I ran MACE-MPA-0+D3(BJ) calculations in MACE for 17 point defects in crystals that contain oxygen and collected their change in volume per atom, substitution energy and distance to the site's neighbours in the table below.

| crystal | crystal structure | defect | change in volume (%) | substitution energy (eV) | mean distance to neighbours (Å) |
|---|---|---|---|---|---|
| Na6S5O | P3 | Li-doped, cell of 36 atoms | -1.720 | -0.061 | 1.9805 |
| ZnGeO3 | Pnma | Si-doped, cell of 40 atoms | -1.427 | -2.624 | 1.8316 |
| AlIn3O6 | R3 | Si-doped, cell of 40 atoms | -0.718 | 1.173 | 1.8391 |
| HfSnO4 | Cmmm | Ta-doped, −0.8% biaxial strain in the (010) plane, cell of 24 atoms | -0.519 | 1.975 | 1.9969 |
| GaIn3O6 | R3 | Ge-doped, cell of 40 atoms | -0.068 | 0.771 | 1.9615 |
| SnO2 | P4_2/mnm | N-doped, cell of 48 atoms | -0.017 | 4.349 | 2.0383 |
| AlInCdO4 | R3m | Ge-doped, cell of 28 atoms | 0.856 | 3.319 | 1.8948 |
| ZrHfO4 | Pmmn | Y-doped, cell of 48 atoms | 0.985 | 1.210 | 2.2197 |
| YTaO4 | P2_1 | N-doped, cell of 24 atoms | 1.060 | 4.337 | 2.0285 |
| MgSiO3 | Cmcm | B-doped, cell of 60 atoms | 1.164 | 3.968 | 1.9628 |
| MgZn7O8 | Amm2 | Ag-doped, cell of 32 atoms | 1.688 | 3.357 | 2.2386 |
| Ba2ZnGe2O7 | P-42_1m | Sb-doped, cell of 24 atoms | 1.738 | 2.208 | 1.9720 |
| ZrO2 | P2_1/c | Ce-doped, cell of 24 atoms | 2.610 | 0.204 | 2.2811 |
| Zn3Cd2O5 | Cm | Cl-doped, cell of 30 atoms | 3.404 | 0.974 | 2.5282 |
| MgZnO2 | P-4m2 | Sb-doped, cell of 32 atoms | 3.405 | 5.154 | 2.1993 |
| PtO2 | CdI2 type | Cl-doped, cell of 27 atoms | 4.277 | 1.148 | 2.3164 |
| TaBO4 | I4_1/amd | Cd-doped, cell of 36 atoms | 4.984 | 7.982 | 2.1544 |

Crystals with a larger change in volume per atom tend to have a larger distance to the site's neighbours as well, though not in every case. An example against the trend: Ge-doped AlInCdO4 has a larger change in volume per atom than Li-doped Na6S5O, 0.856 % compared with -1.720 %, and still a smaller distance to the site's neighbours, 1.8948 Å compared with 1.9805 Å. The distance to the site's neighbours ranges from 1.8316 Å for Si-doped ZnGeO3 to 2.5282 Å for Cl-doped Zn3Cd2O5. The defects are neutral, and their energies are for atoms exchanged with the pure elements.